## Computed density of states near the Fermi level and work function for films with (001) faces

The table below lists the density of states near the Fermi level and work function of 16 films with (001) faces, which I calculated with PBE in Quantum ESPRESSO.

| crystal | crystal structure | film | DOS within 0.2 eV of the Fermi level (states/eV per atom) | work function (eV) |
|---|---|---|---|---|
| AlCu2Ru2(001) | – | 7 Å, Cu at the surface | 1.1 | 4.7 |
| Fe2N(001) | Pbcn | 9.5 Å | 1.0 | 3.8 |
| FeB(001) | – | 7 Å, B at the surface | 0.8 | 4.9 |
| ScZn2(001) | I4_1/amd | 11.8 Å | 0.8 | 3.5 |
| V2Ni3H5(001) | – | 9 Å, V at the surface | 0.7 | 4.1 |
| MnP(001) | Pnma | 8.8 Å | 0.6 | 4.9 |
| InP(001) | rock salt | 13.6 Å | 0.6 | 4.6 |
| HfTi2N3(001) | Immm | 4.6 Å | 0.6 | 3.4 |
| AlIn2(001) | – | 14 Å, Al at the surface | 0.5 | 4.3 |
| Mg2Zn(001) | C2/c | 5.0 Å | 0.5 | 3.8 |
| VB(001) | Cmcm | 10.4 Å | 0.5 | 4.0 |
| Au3Sn8Sb4(001) | – | 10 Å, Sb at the surface | 0.4 | 4.2 |
| Ga2Ni3Sn2(001) | C2/m | 14.7 Å | 0.4 | 4.2 |
| NbC(001) | rock salt | 9.0 Å | 0.4 | 3.6 |
| MgZn(001) | C2/m | 13.8 Å | 0.4 | 3.7 |
| PdPtSi2(001) | P2_1/m | 18.2 Å | 0.4 | 4.7 |

The densities of states near the Fermi level show no clear dependence on the work functions in this table. The 3 crystals that contain zinc have a mean work function of 3.7 eV, compared with 4.3 eV for the others.